We calculated the maximum shift of a host atom and outward shift of the neighbours of 9 point defects in crystals that contain niobium with MACE-MPA-0, using MACE 0.3.16, and the results are given below.

<table>
<tr><th>crystal</th><th>crystal structure</th><th>defect</th><th>max. shift of a host atom (Å)</th><th>mean outward shift of neighbours (Å)</th></tr>
<tr><td>Lu2TaNbO8</td><td>P2</td><td>Lu vacancy (site 1 of 2), cell of 23 atoms</td><td>0.84</td><td>0.27</td></tr>
<tr><td>K2TaNbO6</td><td>P4mm</td><td>O vacancy (next to 1 Ta), cell of 29 atoms</td><td>0.26</td><td>0.26</td></tr>
<tr><td>Li2TaNbO6</td><td>R3</td><td>Li-on-Ta antisite, cell of 40 atoms</td><td>0.36</td><td>0.20</td></tr>
<tr><td>TiNbCN</td><td>R3m</td><td>C vacancy, cell of 27 atoms</td><td>0.18</td><td>0.11</td></tr>
<tr><td>TaNbN2</td><td>Pmm2</td><td>Nb-on-Ta antisite, cell of 32 atoms</td><td>0.02</td><td>0.02</td></tr>
<tr><td>NbSi2</td><td>P6_222</td><td>Si-on-Nb antisite, cell of 27 atoms</td><td>0.24</td><td>0.01</td></tr>
<tr><td>NbMo</td><td>Cmm2</td><td>Nb vacancy (site 1 of 3), cell of 23 atoms</td><td>0.06</td><td>-0.02</td></tr>
<tr><td>Nb2InC</td><td>P6_3/mmc</td><td>Nb-on-In antisite, cell of 32 atoms</td><td>0.05</td><td>-0.02</td></tr>
<tr><td>NbO</td><td>Pm-3m</td><td>O vacancy, cell of 23 atoms</td><td>0.04</td><td>-0.04</td></tr>
</table>

The Lu vacancy in Lu2TaNbO8 had the largest outward shift of the neighbours, 0.27 Å, and the O vacancy in NbO the smallest, -0.04 Å. Crystals with a larger maximum shift of a host atom mostly had a larger outward shift of the neighbours as well. The Nb vacancy in NbMo and the Nb-on-Ta antisite in TaNbN2 went against this. The Nb vacancy in NbMo had the larger maximum shift of a host atom, 0.06 Å against 0.02 Å, but its outward shift of the neighbours, -0.02 Å, was smaller than the 0.02 Å of the Nb-on-Ta antisite in TaNbN2. Taken as a group, the 4 crystals that contain tantalum averaged 0.19 Å in outward shift of the neighbours, the remaining ones 0.01 Å.